### Computed density and volume per atom across crystals that contain platinum

Calculated density and volume per atom for 9 crystals that contain platinum (PBE, VASP). The mean atomic mass needs no calculation beyond the formula.

| crystal | density (g/cm³) | mean atomic mass (u) | volume per atom (Å³) |
|---|---|---|---|
| K2Be2Pt (P6/mmm) | 3.0 | 58 | 32.6 |
| PtBi3 (Cu3Au type) | 12.9 | 206 | 26.5 |
| RbPt3 (Cu3Au type) | 14.5 | 168 | 19.2 |
| PtGe2 (Pnnm) | 10.3 | 113 | 18.3 |
| CuPt6 (P6/mmm) | 17.2 | 176 | 17.0 |
| PtAs (Pmma) | 13.4 | 135 | 16.7 |
| PtGe (P4/mmm) | 13.7 | 134 | 16.2 |
| TiPt3 (Cu3Au type) | 17.1 | 158 | 15.4 |
| PtRu2 (I4/mmm) | 15.3 | 132 | 14.4 |

- On the whole, crystals with a higher density have a smaller volume per atom, though not without exception.
- Compare RbPt3 with PtAs: RbPt3 has the higher density (14.5 g/cm³ against 13.4 g/cm³) but the larger volume per atom (19.2 Å³ against 16.7 Å³).
- RbPt3 is the denser of the two even though its volume per atom is larger. The reason is its heavier atoms: a mean atomic mass of 168 u against 135 u for PtAs.
- CuPt6 and PtGe likewise break the pattern. Although the density of CuPt6 is higher (17.2 g/cm³ against 13.7 g/cm³), its volume per atom is larger (17.0 Å³ against 16.2 Å³).
- Although CuPt6 has the larger volume per atom, it is denser than PtGe because its mean atomic mass is higher, 176 u compared with 134 u.
- Range of volume per atom: from 14.4 Å³ for PtRu2 up to 32.6 Å³ for K2Be2Pt.

With PBE, expect slightly oversized volumes and hence slightly low densities.